The table below lists the density of states near the Fermi level, density and volume per atom of 17 crystals that contain zinc, all calculated with PBEsol in VASP 6.6.1.

| crystal | structure | DOS within 0.2 eV of the Fermi level (states/eV per atom) | density (g/cm³) | volume per atom (Å³) |
|---|---|---|---|---|
| ZnAgAs | half-Heusler | 0.13 | 7.25 | 18.96 |
| Mg2ZnGeO4 | P4/mmm | 0.07 | 4.94 | 10.54 |
| CaLa2HfZn4 | R-3m | 0.96 | 6.96 | 22.61 |
| La2TiZnO6 | P4/mmm | 0.05 | 6.74 | 12.01 |
| ZnCdW2O6 | R3 | 0.45 | 9.11 | 11.69 |
| ZnCu2O3 | P-3m1 | 0.68 | 7.11 | 9.35 |
| Zr6ZnPt | Pm-3 | 1.26 | 8.50 | 19.72 |
| Hf2ZnCuO6 | R3 | 0.42 | 8.55 | 11.31 |
| ZrZn | CsCl type | 0.28 | 7.27 | 17.88 |
| ZnNi | P4/mmm | 0.30 | 8.96 | 11.50 |
| ZnAu5 | R32 | 0.28 | 17.58 | 16.54 |
| ZrZnCu2 | Heusler | 0.34 | 8.19 | 14.39 |
| MgZnAu6 | P4/mmm | 0.32 | 15.95 | 16.55 |
| LaZn2Ni | Cmmm | 0.66 | 7.28 | 18.73 |
| Pr2ZnO4 | I4/mmm | 1.85 | 7.35 | 13.27 |
| ZnCoO2 | R-3m | 0.66 | 6.90 | 9.41 |
| ZnHg3 | Cu3Au type | 0.33 | 13.20 | 20.98 |

The highest density in this table is that of ZnAu5, 17.58 g/cm³, while the lowest is that of Mg2ZnGeO4, 4.94 g/cm³. Sorting the table by volume per atom does not put the density into any recognisable order. To find the density, divide the mean atomic mass by the volume per atom. If the mass is in u and the volume in Å³, multiply the result by 1.6605 to convert it to g/cm³.